**Table of formation energy and minimum direct gap for crystals of three elements**

Calculated values of the formation energy and minimum direct gap for 12 crystals of three elements are collected in the table. The calculations used PBE in VASP. Only the formula is needed for the mean atomic mass, so it does not depend on the calculations.

```
crystal           formation energy (eV/atom)  minimum direct gap (eV)  mean atomic mass (u)
Zn4CdO5 (R3m)                        −1.3165                     0.15                  45.4
Zr3HfC4 (P-43m)                      −0.3234                     0.48                  62.5
Pb2TeS (Pm)                          −0.4239                     0.62                 143.5
LiSbSe2 (R-3m)                       −0.6382                     0.65                  71.7
ZnRh2O4 (spinel)                     −0.9450                     0.87                  47.9
Ta2Cu2O7 (C2/m)                      −1.8933                     1.03                  54.6
AgBiI4 (Imma)                        −0.5006                     1.24                 137.4
Al2GaP3 (Imm2)                       −0.5592                     1.94                  36.1
MgZnO2 (Pmc2_1)                      −2.0569                     2.03                  30.4
Ca2Ga2O5 (Ima2)                      −2.3801                     2.17                  33.3
CaLi2I4 (P-42m)                      −1.4433                     4.12                  80.2
YAlO3 (R-3)                          −3.1857                     4.84                  32.8
```

For the minimum direct gap, the extremes are YAlO3 at 4.84 eV and Zn4CdO5 at 0.15 eV. A larger minimum direct gap mostly goes with a lower formation energy in this table. Compare AgBiI4 with Zn4CdO5. The minimum direct gap of AgBiI4 is larger (1.24 eV against 0.15 eV), while its formation energy is higher (−0.5006 eV/atom against −1.3165 eV/atom).